The table below lists the longitudinal speed of sound and elastic constant C11 of 7 crystals that contain cadmium, all calculated with r2SCAN+rVV10 in the unnamed code.

| crystal | structure | longitudinal speed of sound (km/s) | C11 (GPa) |
|---|---|---|---|
| Mg3Cd | Cu3Au type | 4.4 | 58.14 |
| Cd2TeSe | P3m1 | 3.4 | 65.97 |
| CdSn2Se2S | P3m1 | 3.9 | 96.23 |
| Al2CdS4 | spinel | 6.2 | 114.74 |
| Cr2CdS4 | spinel | 5.7 | 120.87 |
| La2MnCdO6 | R-3 | 5.5 | 254.48 |
| Be3CdO4 | I-42m | 7.8 | 294.14 |

Be3CdO4 has the highest longitudinal speed of sound in the table at 7.8 km/s, and Cd2TeSe the lowest at 3.4 km/s. On the whole, elastic constant C11 goes up with longitudinal speed of sound: where the longitudinal speed of sound is higher, the elastic constant C11 tends to be higher too. This does not hold for Al2CdS4 and La2MnCdO6, though: the longitudinal speed of sound of Al2CdS4 is higher (6.2 km/s compared with 5.5 km/s), yet its elastic constant C11 is lower than that of La2MnCdO6 (114.74 GPa compared with 254.48 GPa).